Shear modulus, Debye temperature and effective electron mass for a set of crystals of space group P-3m1

For 10 crystals of space group P-3m1, the table shows the shear modulus, Debye temperature and effective electron mass. These were obtained from PBE calculations in VASP.

| crystal | shear modulus (GPa) | elastic Debye temperature (K) | electron mass (mₑ) |
|---|---|---|---|
| YIn2N3 | 84 | 471 | 0.1 |
| ScGaAu2S4 | 21 | 221 | 0.2 |
| AlGa2InO6 | 71 | 532 | 0.2 |
| ScAlInN3 | 124 | 689 | 0.4 |
| LaScAl2O6 | 68 | 558 | 0.4 |
| ScAl2GaO6 | 100 | 738 | 0.4 |
| CsTlCl2 | 6 | 116 | 0.5 |
| AlInCu2O4 | 46 | 416 | 0.5 |
| Sr2CaO3 | 59 | 474 | 0.5 |
| NaLiV2O4 | 113 | 792 | 1.3 |

As a tendency, the shear modulus is higher in crystals whose Debye temperature is higher. This does not hold for every pair. LaScAl2O6 does not fit the pattern when set beside YIn2N3. Its Debye temperature is higher (558 K against 471 K). Its shear modulus is lower (68 GPa against 84 GPa). The shear modulus is highest for ScAlInN3, with 124 GPa. It is lowest for CsTlCl2, with 6 GPa.